### Point defects in crystals that contain molybdenum: calculated outward shift of the neighbours and maximum shift of a host atom

This table summarises the outward shift of the neighbours and maximum shift of a host atom of 11 point defects in crystals that contain molybdenum. Each value comes from an EAM calculation run in LAMMPS.

| crystal | crystal structure | defect | mean outward shift of neighbours (Å) | max. shift of a host atom (Å) |
|---|---|---|---|---|
| TaCo6Mo | P4/mmm | Co vacancy (next to 8 Co and 4 Mo), cell of 31 atoms | -0.066 | 0.3 |
| TaMo | Cmmm | Mo vacancy, cell of 31 atoms | -0.067 | 0.1 |
| TaCo3Ni3Mo | Amm2 | Co-on-Mo antisite, cell of 32 atoms | -0.035 | 0.1 |
| W3Mo | P2/m | Mo vacancy, cell of 31 atoms | -0.056 | 0.1 |
| W2Mo3 | C2/m | Mo vacancy (site 2 of 2), cell of 24 atoms | -0.051 | 0.1 |
| WMo | Cmme | W vacancy, −1.6% biaxial strain in the (001) plane, cell of 35 atoms | -0.007 | 0.1 |
| TaMo3 | R-3m | Ta vacancy, cell of 31 atoms | -0.055 | 0.1 |
| WMo8 | I4/mmm | Mo vacancy (next to 6 Mo and 2 W), cell of 26 atoms | -0.038 | 0.1 |
| Ta3WMo2 | Amm2 | Ta-on-Mo antisite (8-fold site), cell of 24 atoms | -0.006 | 0.0 |
| W3Mo2 | I4/mmm | Mo-on-W antisite (next to 8 W), cell of 25 atoms | -0.001 | 0.0 |
| W2Mo | CdI2 type | Mo-on-W antisite, cell of 27 atoms | -0.003 | 0.0 |

On the whole, the outward shift of the neighbours tends to fall as the maximum shift of a host atom rises. For the Co vacancy in TaCo6Mo and the Mo vacancy in TaMo the pattern is reversed: the Co vacancy in TaCo6Mo has the larger maximum shift of a host atom (0.3 Å vs 0.1 Å) but the larger outward shift of the neighbours (-0.066 Å vs -0.067 Å).

The Mo-on-W antisite in W3Mo2 tops the table for outward shift of the neighbours with -0.001 Å, while the Mo vacancy in TaMo comes last with -0.067 Å. Averaged over the 7 crystals that contain tungsten, the outward shift of the neighbours is -0.023 Å. The remaining crystals average -0.056 Å.